# Surface energy and band gap of films that contain chlorine

The table lists the surface energy and band gap of 8 films that contain chlorine. All values were calculated with PBE in FLEUR MaX-R8.1.

| crystal | crystal structure | film | surface energy (J/m²) | band gap (eV) |
|---|---|---|---|---|
| NaCl(110) | rock salt | 12.1 Å | 0.318 | 4.316 |
| KNaCl2(11-20) | R-3m | 10.6 Å | 0.251 | 4.316 |
| LiCl(110) | rock salt | 3.6 Å | 0.205 | 5.317 |
| KCl(110) | CsCl type | 8.1 Å | 0.185 | 4.187 |
| Rb2BrCl(110) | P4/mmm | 14.5 Å | 0.149 | 3.914 |
| AgCl(001) | rock salt | 16.8 Å | 0.122 | 1.024 |
| LaCl3(0001) | P6_3/m | 4.4 Å | 0.073 | 4.501 |
| Na2ClF(110) | P4/mmm | 13.3 Å | 0.034 | 4.994 |

The band gap does not follow the surface energy in any clear way here. Among these crystals, the band gap is largest for LiCl(110) (5.317 eV). It is smallest for AgCl(001) (1.024 eV).